Below are the Poisson's ratio and effective electron mass of 12 crystals that contain tellurium. All values were calculated with PBEsol in the unnamed plane-wave code.

```
crystal             Poisson's ratio  electron mass (mₑ)
MnCd3Te4 (P-43m)              0.357               0.053
Li2Al2TeSe3 (C2)              0.310               0.347
Mg2Cd2TeS3 (Cm)               0.359               0.174
Zn2Cd2Te3Se (C2)              0.326               0.066
InTlTeS4 (I-4)                0.229               0.351
MgZnCd2TeSe3 (P1)             0.348               0.098
MgZnCd2Te4 (Amm2)             0.338               0.086
Zn2TeSe (P2)                  0.290               0.060
Mg5Te4S (I-4m2)               0.359               0.203
MgZn3Te2Se2 (P3m1)            0.323               0.092
Mg2Zn4Te3S3 (Cm)              0.327               0.175
LiInTe2 (I-42d)               0.324               0.193
```

With an effective electron mass of 0.347 mₑ, Li2Al2TeSe3 is very close to InTlTeS4 (0.351 mₑ), but its Poisson's ratio of 0.310 differs clearly from the 0.229 of InTlTeS4. No clear connection between the effective electron mass and the Poisson's ratio can be seen in this table. For the 5 crystals that contain cadmium, the mean Poisson's ratio comes to 0.346. The remaining crystals have a mean of 0.309.